The table lists maximum zone-centre phonon frequency without LO shift and Young's modulus for 8 crystals of space group C2, calculated with MACE-MPA-0 in MACE 0.3.16.

| crystal | max. phonon at Γ, no LO shift (cm⁻¹) | Young's modulus (GPa) |
|---|---|---|
| Ta3Si4Ge2 | 357 | 350.70 |
| CoNiCu | 256 | 213.36 |
| HfWO5 | 922 | 165.21 |
| Si2SnCO8 | 1108 | 69.59 |
| Si2TeO3 | 939 | 62.29 |
| MgZn4CdSe6 | 271 | 55.42 |
| AuB3O6 | 1356 | 53.64 |
| InB3O6 | 1423 | 49.16 |

The maximum zone-centre phonon frequency without LO shift is highest for InB3O6, at 1423 cm⁻¹, and lowest for CoNiCu, at 256 cm⁻¹. Where the Young's modulus is higher, the maximum zone-centre phonon frequency without LO shift is mostly lower.

HfWO5 departs from this. Its Young's modulus is higher than that of MgZn4CdSe6 (165.21 GPa against 55.42 GPa), yet its maximum zone-centre phonon frequency without LO shift is higher (922 cm⁻¹ against 271 cm⁻¹). Separating the 5 crystals that contain oxygen gives a mean maximum zone-centre phonon frequency without LO shift of 1150 cm⁻¹ for them and 295 cm⁻¹ for the rest.